Results for crystals of space group P4/nmm that contain arsenic: minimum optical phonon frequency, lattice parameter a and elastic constant C44

The table below lists minimum optical phonon frequency, lattice parameter a and elastic constant C44 for 10 crystals of space group P4/nmm that contain arsenic. All values were calculated at the PET-OMat-S level with UPET.

```json
[
  {"crystal": "MnAgAs", "min. optical phonon at Γ (cm⁻¹)": 18, "a (Å)": 3.85, "C44 (GPa)": 1},
  {"crystal": "MnAuAs", "min. optical phonon at Γ (cm⁻¹)": 19, "a (Å)": 3.78, "C44 (GPa)": 3},
  {"crystal": "LaZn2SnAs", "min. optical phonon at Γ (cm⁻¹)": 26, "a (Å)": 4.82, "C44 (GPa)": 10},
  {"crystal": "CuAuAs", "min. optical phonon at Γ (cm⁻¹)": 28, "a (Å)": 4.12, "C44 (GPa)": 6},
  {"crystal": "SrAg2As2", "min. optical phonon at Γ (cm⁻¹)": 40, "a (Å)": 4.47, "C44 (GPa)": 18},
  {"crystal": "LaZn2AlAs", "min. optical phonon at Γ (cm⁻¹)": 41, "a (Å)": 4.57, "C44 (GPa)": 28},
  {"crystal": "NiIrAs", "min. optical phonon at Γ (cm⁻¹)": 70, "a (Å)": 3.62, "C44 (GPa)": 43},
  {"crystal": "NaTiAs", "min. optical phonon at Γ (cm⁻¹)": 118, "a (Å)": 4.19, "C44 (GPa)": 21},
  {"crystal": "CoRuAs", "min. optical phonon at Γ (cm⁻¹)": 119, "a (Å)": 3.65, "C44 (GPa)": 66},
  {"crystal": "LiBeAs", "min. optical phonon at Γ (cm⁻¹)": 122, "a (Å)": 3.74, "C44 (GPa)": 40}
]
```

In general, the minimum optical phonon frequency is higher where the elastic constant C44 is higher. The relation is a tendency, not a rule. A counterexample is LaZn2SnAs against CuAuAs: its elastic constant C44 is higher (10 GPa against 6 GPa), but its minimum optical phonon frequency of 26 cm⁻¹ is lower than the 28 cm⁻¹ of CuAuAs.